## Films that contain titanium: work function and density of states near the Fermi level

Calculations with PBEsol in CP2K gave the work function and density of states near the Fermi level listed here. The table holds 18 films that contain titanium. The structures used here come from an earlier relaxation with r2SCAN.

```
crystal             crystal structure    film  work function (eV)  DOS within 0.2 eV of the Fermi level (states/eV per atom)
Ti2NiIrSi2(100)                Pmn2_1   3.7 Å                 4.7                                                       1.01
Ti2WMoC4(010)                    C2/m   7.6 Å                 4.2                                                       0.52
TiMo3N2(010)                     Imm2   4.2 Å                 3.7                                                       0.68
Ti3In3Ir2(10-10)                P-62m  12.6 Å                 4.3                                                       0.58
TiNbCN(010)                      C2/m   7.7 Å                 3.7                                                       0.46
Ti2CoNi2Si4(11-20)               P3m1   3.8 Å                 4.2                                                       0.76
TiCoSi4(010)                     Amm2   3.5 Å                 4.8                                                       0.75
TiAl2CoNi2(010)                  Amm2   8.1 Å                 4.7                                                       0.78
TiTaSi2Ge2(110)                  F222   8.5 Å                 4.3                                                       0.62
TiAlCoCu(110)                    Pmm2   4.4 Å                 4.6                                                       0.96
Ti2AlCu(001)                   P2_1/m   7.5 Å                 4.2                                                       1.72
HfTiC(010)                       Cmmm  15.3 Å                 3.5                                                       0.65
Hf2Ti2C3N(11-20)                 R-3m   7.9 Å                 3.7                                                       0.30
Ti3MoSi2C6(100)                    C2   9.7 Å                 4.0                                                       0.27
LiTiO2(001)                  I4_1/amd   6.3 Å                 2.4                                                       0.26
HfTiSi2(010)                   P2_1/m   3.7 Å                 4.3                                                       0.74
TiTaAl3Co(010)                   Amm2   7.3 Å                 4.3                                                       0.69
ZrHf2TiN4(010)                   C2/m   7.9 Å                 3.4                                                       0.52
```

The highest density of states near the Fermi level in the table belongs to Ti2AlCu(001). The lowest belongs to LiTiO2(001). Crystals with a higher density of states near the Fermi level mostly have a larger work function as well. Compare Ti2AlCu(001) with TiCoSi4(010). Ti2AlCu(001) has the higher density of states near the Fermi level: 1.72 states/eV per atom against 0.75 states/eV per atom. Its work function is smaller, though: 4.2 eV against 4.8 eV. A further exception is TiMo3N2(010) compared with Ti2WMoC4(010). TiMo3N2(010) has a higher density of states near the Fermi level (0.68 states/eV per atom vs. 0.52 states/eV per atom), but its work function is smaller (3.7 eV vs. 4.2 eV). Consider the 4 crystals that contain aluminium. On average their density of states near the Fermi level is 1.04 states/eV per atom. The remaining crystals average 0.58 states/eV per atom.